**Calculated band gap, formation energy and density of crystals that contain calcium**

The table lists the band gap, formation energy and density of 6 crystals that contain calcium, which we calculate with optB88-vdW in CP2K.

| crystal | band gap (eV) | formation energy (eV/atom) | density (g/cm³) |
|---|---|---|---|
| Ca3LaPb8 (P-4m2) | 0.000 | −0.2429 | 7.63 |
| Ca3LaSi8 (P-4m2) | 0.000 | −0.4098 | 3.12 |
| Ca3LaGe8 (P-4m2) | 0.000 | −0.4573 | 4.65 |
| CaSn (Cmcm) | 0.000 | −0.6622 | 4.26 |
| SrCaN (P2/c) | 0.000 | −0.8318 | 2.97 |
| Ca2N (R-3m) | 0.000 | −0.9411 | 2.22 |

Ca3LaPb8 has the highest density in the table, 7.63 g/cm³, and Ca2N has the lowest density, 2.22 g/cm³. In most cases, a higher density goes with a higher formation energy. The tendency does not hold for Ca3LaGe8 and Ca3LaSi8. Although Ca3LaGe8 has the higher density of the two, 4.65 g/cm³ against 3.12 g/cm³, its formation energy of −0.4573 eV/atom is lower than the −0.4098 eV/atom of Ca3LaSi8. We split the table into the 3 crystals that contain lanthanum and the others. The mean density is 5.13 g/cm³ for the first group and 3.15 g/cm³ for the second.